Electronic permittivity and minimum direct gap of crystals of three elements

This table holds calculated values of the electronic permittivity and minimum direct gap for 8 crystals of three elements. The calculations were done in Quantum ESPRESSO at the PBEsol level. The mean atomic mass follows from the formula and does not depend on the calculations.

| crystal | structure | electronic relative permittivity | minimum direct gap (eV) | mean atomic mass (u) |
|---|---|---|---|---|
| NaNO3 | R-3c | 2.27 | 3.3 | 17.0 |
| GeSnO4 | I-4m2 | 4.20 | 1.9 | 42.6 |
| KClO3 | R3m | 2.48 | 5.0 | 24.5 |
| ScAl3O6 | P-3m1 | 3.71 | 4.2 | 22.2 |
| AlInS3 | R3c | 8.36 | 1.7 | 47.6 |
| LiHO | R3m | 2.62 | 4.7 | 8.0 |
| CsKSe | half-Heusler | 3.54 | 2.3 | 83.7 |
| PbBrF | P4/nmm | 5.54 | 2.5 | 102.0 |

For the electronic permittivity, the two extremes are AlInS3, at 8.36, and NaNO3, at 2.27. There is a general tendency for the electronic permittivity to be lower in crystals whose minimum direct gap is larger. An exception appears with LiHO and NaNO3. The electronic permittivity of LiHO is higher (2.62, against 2.27 for NaNO3), even though LiHO has the larger minimum direct gap (4.7 eV, against 3.3 eV).